The table below gives the density of states near the Fermi level, Drude plasma energy and product of resistivity and mean free path of 6 crystals of space group R-3m, as calculated with PBE in VASP.

| crystal | DOS within 0.2 eV of the Fermi level (states/eV per atom) | Drude plasma energy (eV) | resistivity × mean free path (×10⁻¹⁶ Ω m²) |
|---|---|---|---|
| Al4Ni | 0.39 | 7.75 | 8.17 |
| Ca2N | 0.30 | 2.65 | 32.30 |
| CoNi2Pt | 1.24 | 6.42 | 5.91 |
| FePd | 0.92 | 6.28 | 7.84 |
| Al3Co | 0.50 | 6.13 | 9.55 |
| RuMo | 1.05 | 8.48 | 4.77 |

Of the crystals in the table, CoNi2Pt has the highest density of states near the Fermi level, at 1.24 states/eV per atom, and Ca2N the lowest, at 0.30 states/eV per atom. Crystals with a higher density of states near the Fermi level tend, on the whole, to have a smaller product of resistivity and mean free path. The tendency does not hold for CoNi2Pt and RuMo. With a density of states near the Fermi level of 1.24 states/eV per atom, CoNi2Pt lies above RuMo at 1.05 states/eV per atom, yet the product of resistivity and mean free path of CoNi2Pt is larger, with 5.91 ×10⁻¹⁶ Ω m² against 4.77 ×10⁻¹⁶ Ω m².